## Crystals of space group Pm and their volume per atom and minimum direct gap

Below, 10 crystals of space group Pm are listed together with their volume per atom and minimum direct gap. All values were obtained from calculations with rev-vdW-DF2 in VASP 6.6.1.

| crystal | volume per atom (Å³) | minimum direct gap (eV) |
|---|---|---|
| Sn3Pb5TeSe7 | 29.3 | 0.2 |
| WMo3Te4S4 | 21.8 | 1.0 |
| Mo4Te5SeS2 | 22.9 | 0.9 |
| WSiSb2O8 | 15.6 | 2.2 |
| WSiP2O8 | 12.5 | 1.3 |
| W4TeSe3S4 | 19.9 | 1.1 |
| WMo3Se4S4 | 19.2 | 1.1 |
| W4Te7S | 24.6 | 0.7 |
| WSiBi2O8 | 15.2 | 1.9 |
| WSiAs2O8 | 14.8 | 2.2 |

As a rule, crystals whose minimum direct gap is larger have a smaller volume per atom. An exception is formed by WSiSb2O8 and WSiP2O8: WSiSb2O8 has the larger minimum direct gap (2.2 eV against 1.3 eV), yet its volume per atom is larger (15.6 Å³ against 12.5 Å³). A mean minimum direct gap of 1.9 eV is found for the 4 crystals that contain oxygen. The others average 0.8 eV.